### Crystals of the Cu3Au type that contain aluminium: lattice parameter a, density and elastic constant C11

Here we collect the lattice parameter a, density and elastic constant C11 of 6 crystals of the Cu3Au type that contain aluminium. The values come from calculations with PBE, run in Quantum ESPRESSO 7.5.

```
crystal  a (Å)  density (g/cm³)  C11 (GPa)
AlNi3    3.566              7.4     245.95
Al3Rh    3.875              5.2     202.92
Al3Ni    3.843              4.1     192.62
ScAl3    4.104              3.0     175.47
Zr3Al    4.379              5.9     148.12
Mg3Al    4.380              2.0      70.59
```

In most cases, a higher elastic constant C11 comes with a smaller lattice parameter a. Al3Rh and Al3Ni go against this trend. Al3Rh has the higher elastic constant C11 of the two, 202.92 GPa against 192.62 GPa. Yet its lattice parameter a is larger: 3.875 Å against 3.843 Å. The elastic constant C11 is highest for AlNi3, at 245.95 GPa. It is lowest for Mg3Al, at 70.59 GPa.